Calculated maximum shift of a host atom and defect formation energy: point defects in crystals that contain arsenic

Let me start with what is in the table: 12 point defects in crystals that contain arsenic and their maximum shift of a host atom and defect formation energy, each value from an unnamed-code calculation with r2SCAN.

```
crystal       crystal structure                                                                         defect  max. shift of a host atom (Å)  defect formation energy (eV)
RbSn2AsBr2                P-6m2                                              Rb interstitial, cell of 25 atoms                           2.38                        -1.196
In3Sb2As                   Imm2  As-on-Sb antisite, +2.25% biaxial strain in the (001) plane, cell of 30 atoms                           0.15                        -0.165
Al2Ga3BSb5As                 Cm                                               H interstitial, cell of 25 atoms                           0.57                         0.344
In2CdSiAs4                I-42m                                            Cd-on-In antisite, cell of 32 atoms                           0.03                         1.013
CdGeAs2                   I-42d                                            As-on-Ge antisite, cell of 32 atoms                           0.07                         1.112
Cu3AsS4                   P-43m                                               K interstitial, cell of 33 atoms                           1.52                         1.139
RbCd4As3                   R-3m                              Cd-on-As antisite (8-fold site), cell of 32 atoms                           0.09                         1.270
In4SbAsP2                  Amm2                     As-on-In antisite (next to 2 P and 2 Sb), cell of 32 atoms                           0.13                         1.711
Ga2In4As3P3                  Cm                      P-on-Ga antisite (next to 1 As and 3 P), cell of 36 atoms                           0.29                         2.627
Ga2SbAs                   P-4m2                                                   Ga vacancy, cell of 31 atoms                           0.47                         2.639
Ca3Ag3SbAs2               P-62m                                            Ag-on-Ca antisite, cell of 27 atoms                           0.48                         3.111
BAs                 zinc blende                                                   As vacancy, cell of 53 atoms                           0.13                         5.452
```

Sorting these crystals by defect formation energy tells us nothing clear about their maximum shift of a host atom.